### Table of elastic constant C44, elastic constant C11, Young's modulus and bulk modulus for crystals of two elements

The table below lists the elastic constant C44, elastic constant C11, Young's modulus and bulk modulus of 11 crystals of two elements. All values were calculated with vdW-DF2 in SIESTA 5.4.2.

```json
[
  {"crystal": "ScN (rock salt)", "C44 (GPa)": 158, "C11 (GPa)": 332, "Young's modulus (GPa)": 331.8, "bulk modulus (GPa)": 176.5},
  {"crystal": "AlN (rock salt)", "C44 (GPa)": 290, "C11 (GPa)": 326, "Young's modulus (GPa)": 418.9, "bulk modulus (GPa)": 209.5},
  {"crystal": "NaCl (rock salt)", "C44 (GPa)": 15, "C11 (GPa)": 62, "Young's modulus (GPa)": 45.2, "bulk modulus (GPa)": 29.6},
  {"crystal": "RbCl (rock salt)", "C44 (GPa)": 7, "C11 (GPa)": 54, "Young's modulus (GPa)": 30.6, "bulk modulus (GPa)": 23.1},
  {"crystal": "KCl (rock salt)", "C44 (GPa)": 7, "C11 (GPa)": 54, "Young's modulus (GPa)": 30.6, "bulk modulus (GPa)": 22.9},
  {"crystal": "CsCl (rock salt)", "C44 (GPa)": 6, "C11 (GPa)": 53, "Young's modulus (GPa)": 27.7, "bulk modulus (GPa)": 22.7},
  {"crystal": "Li3Au (Fm-3m)", "C44 (GPa)": 27, "C11 (GPa)": 42, "Young's modulus (GPa)": 34.9, "bulk modulus (GPa)": 37.0},
  {"crystal": "Li3Ag (Fm-3m)", "C44 (GPa)": 25, "C11 (GPa)": 33, "Young's modulus (GPa)": 24.6, "bulk modulus (GPa)": 31.7},
  {"crystal": "CaTe (zinc blende)", "C44 (GPa)": 6, "C11 (GPa)": 30, "Young's modulus (GPa)": 7.7, "bulk modulus (GPa)": 29.0},
  {"crystal": "Li3Zn (Fm-3m)", "C44 (GPa)": 17, "C11 (GPa)": 28, "Young's modulus (GPa)": 21.7, "bulk modulus (GPa)": 24.4},
  {"crystal": "Li3Cd (Fm-3m)", "C44 (GPa)": 23, "C11 (GPa)": 26, "Young's modulus (GPa)": 20.7, "bulk modulus (GPa)": 25.7}
]
```

The Young's modulus ranges from 7.7 GPa for CaTe to 418.9 GPa for AlN. Broadly, the elastic constant C11 follows the Young's modulus: a higher Young's modulus mostly goes with a higher elastic constant C11. One exception is Li3Au. Its Young's modulus is higher than that of RbCl (34.9 GPa against 30.6 GPa), yet its elastic constant C11 is lower (42 GPa against 54 GPa).